**Density, maximum zone-centre phonon frequency without LO shift and minimum optical phonon frequency for a set of crystals that contain lithium**

Here we collect calculated values of the density, maximum zone-centre phonon frequency without LO shift and minimum optical phonon frequency for 17 crystals that contain lithium. Every value comes from PET-MAD-S 1.6 calculations run in UPET 0.3.1.

| crystal | structure | density (g/cm³) | max. phonon at Γ, no LO shift (cm⁻¹) | min. optical phonon at Γ (cm⁻¹) |
|---|---|---|---|---|
| LiMgF3 | Cmcm | 3.02 | 539 | -124.38 |
| LiLaW2S8 | I-4 | 4.47 | 471 | -98.46 |
| Li3SI | R3 | 2.81 | 461 | 58.36 |
| LiNbS3 | R3c | 3.36 | 450 | 90.57 |
| LiFeP | P4/nmm | 3.94 | 413 | 248.42 |
| Li2YTe2F | Cmmm | 3.89 | 410 | -110.07 |
| LiMgSb | half-Heusler | 3.99 | 405 | 131.50 |
| Li6MgCl8 | Fm-3m | 2.14 | 400 | 111.51 |
| LiInSe2 | P3m1 | 4.42 | 388 | 44.13 |
| BaSrLi2Br6 | P4/mmm | 4.41 | 341 | -56.02 |
| Li2MgPb | Heusler | 5.27 | 325 | 129.47 |
| LiMgAuSn | F-43m | 7.97 | 309 | 104.59 |
| Li6AlPb5 | P3m1 | 6.97 | 303 | 12.72 |
| Li4Cu3Au3Ge2 | Cm | 8.19 | 297 | 17.73 |
| Li2CdPb | Heusler | 7.07 | 288 | 64.46 |
| Li2CdSb | Heusler | 5.32 | 283 | 63.33 |
| Cs2LiInI6 | P4/mmm | 4.47 | 189 | -44.84 |

As a general trend, a crystal with a higher density tends to have a lower maximum zone-centre phonon frequency without LO shift. The trend does not hold for LiLaW2S8 and Li6MgCl8. Although the density of LiLaW2S8 is higher (4.47 g/cm³ against 2.14 g/cm³), its maximum zone-centre phonon frequency without LO shift of 471 cm⁻¹ is higher than the 400 cm⁻¹ of Li6MgCl8. In the table, a negative frequency stands for an imaginary one. An imaginary frequency means that the structure is not stable in this form.